Below are the formation energy, longitudinal speed of sound and elastic constant C44 of 8 crystals of three elements. All values were calculated with PBEsol in VASP.

| crystal | structure | formation energy (eV/atom) | longitudinal speed of sound (km/s) | C44 (GPa) |
|---|---|---|---|---|
| GaTlSb2 | P-4m2 | 0.046 | 3.23 | 25.33 |
| KTcO4 | I4_1/a | -1.809 | 3.39 | 13.51 |
| SrCu2Se2 | I4/mmm | -0.839 | 3.97 | 14.75 |
| CsYF4 | R-3m | -3.696 | 4.36 | 25.60 |
| Sr3SnO | Pm-3m | -1.589 | 4.51 | 40.97 |
| ZrCoGe2 | P4/nmm | -0.630 | 5.69 | 104.71 |
| TiTaB2 | P4/mmm | -0.550 | 6.75 | 98.37 |
| Sc5AlN6 | P31m | -1.817 | 8.49 | 132.83 |

Where the longitudinal speed of sound was higher, the elastic constant C44 was usually higher too. KTcO4 and GaTlSb2 went against this. KTcO4 had the higher longitudinal speed of sound, 3.39 km/s against 3.23 km/s, but its elastic constant C44, 13.51 GPa, was lower than the 25.33 GPa of GaTlSb2. Of all entries, the elastic constant C44 was highest for Sc5AlN6 (132.83 GPa) and lowest for KTcO4 (13.51 GPa).